### Density of states near the Fermi level and work function across a set of films that contain cobalt

Here we collect 12 films that contain cobalt and list their density of states near the Fermi level and work function. All values were calculated with optB88-vdW, using VASP. The structures used here had already been relaxed with another method, PBEsol.

| crystal | crystal structure | film | DOS within 0.2 eV of the Fermi level (states/eV per atom) | work function (eV) |
|---|---|---|---|---|
| CoRuSi2(110) | P4/mmm | 6.1 Å | 0.407 | 5.07 |
| CoP(001) | – | 11 Å, P at the surface | 0.416 | 5.27 |
| Co4AsP3(001) | – | 11 Å, As at the surface | 0.461 | 5.04 |
| Co4BP3(001) | – | 11 Å, B at the surface | 0.535 | 5.10 |
| CoSi2(110) | – | 9 Å, Si at the surface | 0.540 | 5.07 |
| MnBe2Co(110) | Heusler | 7.4 Å | 0.629 | 5.08 |
| HfCo(110) | – | 9 Å, Hf at the surface | 0.701 | 4.17 |
| Co2Cu5(0001) | – | 14 Å, Co at the surface | 0.742 | 5.48 |
| V4Co5Si6(110) | – | 9 Å, V at the surface | 0.762 | 4.86 |
| CoAg2Sn(100) | P4/nmm | 6.1 Å | 0.888 | 4.60 |
| Co5Mo4Si6(110) | – | 9 Å, Mo at the surface | 0.933 | 5.29 |
| Co3Si(0001) | P6_3/mmc | 7.8 Å | 1.556 | 5.14 |

Sorting the table by density of states near the Fermi level does not put the work function in any recognisable order. Of all the crystals listed, Co3Si(0001) has the highest density of states near the Fermi level (1.556 states/eV per atom) and CoRuSi2(110) the lowest (0.407 states/eV per atom).